# Crystals that contain arsenic: density and elastic constant C11

The density and elastic constant C11 given here for 14 crystals that contain arsenic are calculated values (PBEsol, VASP). Unlike the other columns, the mean atomic mass was derived from the formula.

```
crystal	density (g/cm³)	mean atomic mass (u)	C11 (GPa)
InCdAsTe (R3m)	5.738	107	76
Ga2BiAs (P3m1)	6.511	106	85
In4SbAs2P (P3m1)	5.446	95	86
GaIn4As5 (I-4)	5.549	90	90
ZnCuAs (half-Heusler)	6.888	68	100
CsZn4AsP2 (P4/mmm)	5.151	66	104
ZnCdSi2As4 (I-4)	4.911	67	107
Al4As3P (P-43m)	3.389	45	113
AlIn2As2P (I-4m2)	4.769	73	115
Al4SbAs3 (P3m1)	3.860	57	117
SrZn2As2 (P-3m1)	5.588	74	124
AlGa2As3 (P3m1)	4.755	65	134
Al2GaAsP2 (I-4m2)	3.410	43	151
AlB2As3 (P3m1)	4.609	46	197
```

Among the listed crystals, the elastic constant C11 is highest for AlB2As3 (197 GPa) and lowest for InCdAsTe (76 GPa). For most pairs of crystals in the table, the one with the higher elastic constant C11 has the lower mean atomic mass. Although the elastic constant C11 of SrZn2As2 (124 GPa) is higher than that of CsZn4AsP2 (104 GPa), the mean atomic mass of SrZn2As2 (74 u) is higher than that of CsZn4AsP2 (66 u). Al4As3P and AlIn2As2P have nearly the same elastic constant C11 (113 GPa and 115 GPa) but clearly different values of mean atomic mass (45 u and 73 u). A mean elastic constant C11 of 138 GPa is found for the 6 crystals that contain aluminium, and one of 96 GPa for the rest.